# Comparing elastic constant C12, elastic constant C11 and elastic constant C33 across crystals of four elements

The table gives calculated elastic constant C12, elastic constant C11 and elastic constant C33 for 15 crystals of four elements. The calculations were done in MACE at the MACE-MPA-0 level. The mean atomic mass in the table is not a calculated result, since it follows directly from the formula.

\begin{tabular}{lrrrrr}
\hline
crystal & structure & C12 (GPa) & C11 (GPa) & mean atomic mass (u) & C33 (GPa) \\
\hline
Mn2CoSnO6 & R3 & 209 & 179 & 38 & 206.3 \\
Ti2MoCN2 & P-3m1 & 203 & 420 & 39 & 434.9 \\
Ti2V2WC5 & R-3m & 192 & 576 & 44 & 473.2 \\
V3Ga2Fe3C2 & P-4m2 & 114 & 363 & 48 & 351.9 \\
MgMn2GaNi4 & R-3m & 101 & 254 & 55 & 270.4 \\
Ba2YNbO6 & P4/mmm & 69 & 242 & 55 & 221.4 \\
MgHfCu2S4 & P-3m1 & 40 & 65 & 57 & 210.2 \\
Cr2FeSnC & P4/mmm & 32 & 266 & 58 & 329.7 \\
ScAlBi2O6 & P4/mmm & 100 & 283 & 59 & 281.9 \\
Li2AlAuAs2 & R3m & 43 & 90 & 65 & 79.8 \\
Cs2LaTa2O8 & P4/mmm & 3 & 168 & 69 & 69.9 \\
Li4InAg2Bi & R3m & 23 & 72 & 71 & 75.8 \\
ZnSnSeS & R3m & 27 & 51 & 74 & 41.6 \\
AlBiAsP & P3m1 & 43 & 88 & 85 & 60.7 \\
InCuAgPd3 & P3m1 & 100 & 192 & 101 & 219.0 \\
\hline
\end{tabular}

- Of all the crystals in the table, Mn2CoSnO6 has the highest elastic constant C12 (209 GPa) and Cs2LaTa2O8 the lowest (3 GPa).
- When we compare the mean atomic mass with the elastic constant C12, we see that a higher mean atomic mass usually comes with a lower elastic constant C12.
- This does not hold for InCuAgPd3 and Cr2FeSnC, though: the mean atomic mass of InCuAgPd3 is higher (101 u compared with 58 u), yet its elastic constant C12 is higher than that of Cr2FeSnC (100 GPa compared with 32 GPa).